For 9 films with (110) faces that contain antimony, we calculated band gap and electron affinity with r2SCAN in the unnamed plane-wave code. The results are in the table.

```
crystal        crystal structure                    film  band gap (eV)  electron affinity (eV)
InSb(110)            zinc blende                   9.1 Å            1.0                     3.8
GaSb(110)                      –  9 Å, Sb at the surface            0.7                     3.9
GaAlSb2(110)               I-42d                   8.7 Å            0.9                     4.0
NbRuSb(110)         half-Heusler                   8.7 Å            0.2                     4.1
Mg2SbN3(110)              Cmc2_1                  10.2 Å            1.5                     4.1
AuSbTe(110)                 C2/c                   8.4 Å            0.7                     4.3
In5Sb3P2(110)                  –  12 Å, P at the surface            0.5                     4.5
BeSnSb2(110)               I-42d                  10.7 Å            0.2                     4.6
BSbO4(110)              I4_1/amd                   6.7 Å            2.1                     6.4
```

The electron affinity and the band gap show no clear relation in this table.